### Band gap and mean nearest-neighbour distance of crystals that contain oxygen from calculation

Collected here are the band gap and mean nearest-neighbour distance of 12 crystals that contain oxygen. None of the values is taken from experiment, since each was obtained in a revTPSS calculation with VASP.

```
crystal           structure  band gap (eV)  mean nearest-neighbour distance (Å)
CuScO2             P6_3/mmc          2.388                                1.916
BaBiO3     cubic perovskite          0.000                                2.374
SiO2               P6_3/mmc          5.772                                1.613
ZrHfO4                 Cmmm          3.739                                2.092
SrTiSeO2               Pmm2          1.328                                2.200
Sr2TaAlO6             Fm-3m          3.650                                2.093
TbO               rock salt          0.000                                2.408
Sr2MgWO6              Fm-3m          2.767                                2.115
LiBiO3                 R-3c          0.719                                1.954
YO                rock salt          0.000                                2.398
Li2NbVO6              Fm-3m          0.613                                2.051
ZrWMoO8                  Cm          2.869                                1.815
```

As a rule, though not without exceptions, the crystals with a larger band gap are those with a smaller mean nearest-neighbour distance. An exception to the trend appears when ZrHfO4 is compared with CuScO2. The band gap of ZrHfO4, 3.739 eV, is larger than that of CuScO2, 2.388 eV, and still its mean nearest-neighbour distance is larger, 2.092 Å against 1.916 Å. The same kind of deviation also occurs for Sr2TaAlO6 relative to LiBiO3, where a larger band gap (3.650 eV versus 0.719 eV) is accompanied by a mean nearest-neighbour distance that is larger (2.093 Å versus 1.954 Å).